## Table of density of states near the Fermi level, distance to the site's neighbours and change in volume per atom: point defects in crystals that contain boron

For each of 16 point defects in crystals that contain boron, the table lists the density of states near the Fermi level, distance to the site's neighbours and change in volume per atom. These are computed values, obtained with PBEsol as implemented in Quantum ESPRESSO 7.5.

| crystal | crystal structure | defect | DOS within 0.4 eV of the Fermi level (states/eV per atom) | mean distance to neighbours (Å) | change in volume (%) |
|---|---|---|---|---|---|
| Mo5SiB2 | I4/mcm | 10% Cr | 0.663 | 2.323 | -2.16 |
| V5SiB2 | I4/mcm | 12.5% C | 0.412 | 1.879 | -0.75 |
| MoB2 | R-3m | 12.5% Re | 0.270 | 2.323 | -0.39 |
| YRu3B2 | P6/mmm | 8.33% C | 0.638 | 2.114 | -0.34 |
| Mn2AlB2 | Cmmm | 25% C | 0.635 | 1.674 | -0.10 |
| ReB2 | P6_3/mmc | 12.5% Mo | 0.231 | 2.254 | 0.34 |
| FeCoB2 | Pmn2_1 | 12.5% Al | 0.561 | 2.223 | 0.60 |
| MnB2 | P6/mmm | Ti-doped, cell of 24 atoms | 0.335 | 2.284 | 1.60 |
| WB2 | P6_3/mmc | 3.12% Al | 0.281 | 1.910 | 2.56 |
| AlBSbN | R3m | Ge-doped, cell of 28 atoms | 0.126 | 2.403 | 2.57 |
| NiB | Cmcm | 25% Cu | 0.361 | 2.184 | 2.88 |
| TiNbB4 | P6/mmm | S-doped, cell of 24 atoms | 0.351 | 1.920 | 3.20 |
| InBSbN | P3m1 | 25% Si, −1.2% biaxial strain in the (0001) plane | 0.176 | 1.946 | 4.03 |
| B4PN3 | Cm | Si-doped, cell of 40 atoms | 0.081 | 1.878 | 5.41 |
| HfB2 | P6/mmm | 25% Pb | 0.154 | 2.617 | 7.32 |
| LaB2C2 | P4/mbm | 25% P | 0.223 | 1.870 | 10.30 |

If one sorts the crystals by change in volume per atom, the density of states near the Fermi level mostly moves the other way: a larger change in volume per atom tends to come with a lower density of states near the Fermi level. The tendency does not hold for NiB with 25% Cu and ReB2 with 12.5% Mo. With 2.88 % against 0.34 %, NiB with 25% Cu has the larger change in volume per atom, but with 0.361 states/eV per atom against 0.231 states/eV per atom, its density of states near the Fermi level is higher. The 3 crystals that contain nitrogen have a mean density of states near the Fermi level of 0.128 states/eV per atom. For the others, the mean is 0.393 states/eV per atom. The highest density of states near the Fermi level in the table belongs to Mo5SiB2 with 10% Cr, at 0.663 states/eV per atom. The lowest belongs to Si-doped B4PN3, at 0.081 states/eV per atom.